### Calculated shear modulus, longitudinal speed of sound and volume per atom of crystals of space group C2

The values below are calculated, not measured. They give the shear modulus, longitudinal speed of sound and volume per atom of 9 crystals of space group C2, from PET-OMAD-S runs in UPET.

```json
[
  {"crystal": "Ta4AsP3", "shear modulus (GPa)": 104.4, "longitudinal speed of sound (km/s)": 5.4, "volume per atom (Å³)": 15.859},
  {"crystal": "Ta4As3P", "shear modulus (GPa)": 94.9, "longitudinal speed of sound (km/s)": 5.1, "volume per atom (Å³)": 16.671},
  {"crystal": "TaNb2Al2W3", "shear modulus (GPa)": 88.4, "longitudinal speed of sound (km/s)": 5.0, "volume per atom (Å³)": 16.063},
  {"crystal": "ZrHfTi2Si4Ge4", "shear modulus (GPa)": 85.8, "longitudinal speed of sound (km/s)": 5.9, "volume per atom (Å³)": 15.759},
  {"crystal": "Mg2Ge2SbAs2P", "shear modulus (GPa)": 21.9, "longitudinal speed of sound (km/s)": 4.5, "volume per atom (Å³)": 25.320},
  {"crystal": "Sc2BiSbS4", "shear modulus (GPa)": 17.9, "longitudinal speed of sound (km/s)": 4.2, "volume per atom (Å³)": 23.364},
  {"crystal": "Al2Ag2SeS3", "shear modulus (GPa)": 17.9, "longitudinal speed of sound (km/s)": 4.6, "volume per atom (Å³)": 21.459},
  {"crystal": "K4Na4Si3GeAs8", "shear modulus (GPa)": 8.9, "longitudinal speed of sound (km/s)": 3.4, "volume per atom (Å³)": 26.978},
  {"crystal": "Na3LiH8N4", "shear modulus (GPa)": 5.6, "longitudinal speed of sound (km/s)": 4.0, "volume per atom (Å³)": 10.510}
]
```

The longitudinal speed of sound ranges from 3.4 km/s for K4Na4Si3GeAs8 to 5.9 km/s for ZrHfTi2Si4Ge4. In most cases, a crystal with a higher longitudinal speed of sound also has a higher shear modulus. This is a tendency, not a law. Ta4As3P and ZrHfTi2Si4Ge4 are a counterexample. With 5.9 km/s against 5.1 km/s, ZrHfTi2Si4Ge4 has the higher longitudinal speed of sound. But its shear modulus is lower: 85.8 GPa, against 94.9 GPa for Ta4As3P. Group the crystals that contain tantalum. There are 3 of them, with a mean longitudinal speed of sound of 5.2 km/s. The others average 4.4 km/s.